This table gathers calculated values of minimum direct gaps for 10 crystals of three elements. The calculations used WC and were run in Elk. The geometries used here come from earlier relaxations with PBE+D3(BJ). The mean atomic mass is set by the formula, not by the calculations.

```json
[
  {"crystal": "KNbCl6", "structure": "F-43m", "minimum direct gap (eV)": 2.035, "mean atomic mass (u)": 43},
  {"crystal": "MgSnO2", "structure": "P4mm", "minimum direct gap (eV)": 1.877, "mean atomic mass (u)": 44},
  {"crystal": "ZnSiN2", "structure": "R3m", "minimum direct gap (eV)": 0.705, "mean atomic mass (u)": 30},
  {"crystal": "GaInS2", "structure": "R3m", "minimum direct gap (eV)": 0.798, "mean atomic mass (u)": 62},
  {"crystal": "MoSeS", "structure": "P-3m1", "minimum direct gap (eV)": 1.585, "mean atomic mass (u)": 69},
  {"crystal": "GaInSe2", "structure": "R3m", "minimum direct gap (eV)": 0.240, "mean atomic mass (u)": 86},
  {"crystal": "MoAsF", "structure": "R3m", "minimum direct gap (eV)": 1.302, "mean atomic mass (u)": 63},
  {"crystal": "WSeS", "structure": "P-3m1", "minimum direct gap (eV)": 1.710, "mean atomic mass (u)": 98},
  {"crystal": "WTeS", "structure": "P-3m1", "minimum direct gap (eV)": 1.491, "mean atomic mass (u)": 114},
  {"crystal": "ZrPtS4", "structure": "P2/m", "minimum direct gap (eV)": 0.745, "mean atomic mass (u)": 69}
]
```

At the two ends of the minimum direct gap range sit KNbCl6, with 2.035 eV, and GaInSe2, with 0.240 eV. In this table, the minimum direct gap and the mean atomic mass show no clear relation.